Debye temperature, longitudinal speed of sound and elastic constant C11 for a set of crystals that contain strontium

For 7 crystals that contain strontium, the table gives the Debye temperature, longitudinal speed of sound and elastic constant C11. The calculations used PET-OMAD-S+D3(BJ) as implemented in UPET.

| crystal | elastic Debye temperature (K) | longitudinal speed of sound (km/s) | C11 (GPa) |
|---|---|---|---|
| SrSnO3 (cubic perovskite) | 540.9 | 6.7 | 319.8 |
| SrS (rock salt) | 334.6 | 5.2 | 136.4 |
| SrSe (rock salt) | 266.9 | 4.4 | 125.5 |
| SrCaPBr (P4/mmm) | 312.8 | 4.9 | 84.3 |
| SrCl2 (fluorite) | 247.8 | 4.4 | 78.8 |
| NaSrIn3P4 (P-43m) | 200.9 | 4.2 | 76.6 |
| SrCaAsBr (P4/mmm) | 267.4 | 4.1 | 66.1 |

The Debye temperature is highest for SrSnO3 and lowest for NaSrIn3P4. In general, a higher longitudinal speed of sound goes with a higher Debye temperature, with some exceptions. An exception is SrCl2. Its longitudinal speed of sound is higher than that of SrCaAsBr (4.4 km/s against 4.1 km/s), but its Debye temperature is lower: 247.8 K against 267.4 K.